The table below gives the effective electron mass and band gap of 6 crystals of four elements, all calculated with PBE in VASP.

```
crystal      structure  electron mass (mₑ)  band gap (eV)
Zn4TeSe2S         P3m1               0.095           0.38
Cs2Ge2I3Cl3      P-4m2               0.181           0.77
HfCd2SnO6         I4/m               0.234           1.12
Cs3SbAsI9         P3m1               0.307           1.56
NaScHf2O6         Amm2               0.620           3.19
ZrGa2WO8          Amm2               0.965           3.24
```

Of all the crystals here, ZrGa2WO8 has the largest effective electron mass (0.965 mₑ) and Zn4TeSe2S the smallest (0.095 mₑ). Each crystal occupies the same place in the ranking by band gap as in the ranking by effective electron mass. If you take the 3 crystals that contain oxygen, their mean effective electron mass comes to 0.606 mₑ, against 0.194 mₑ for the remainder.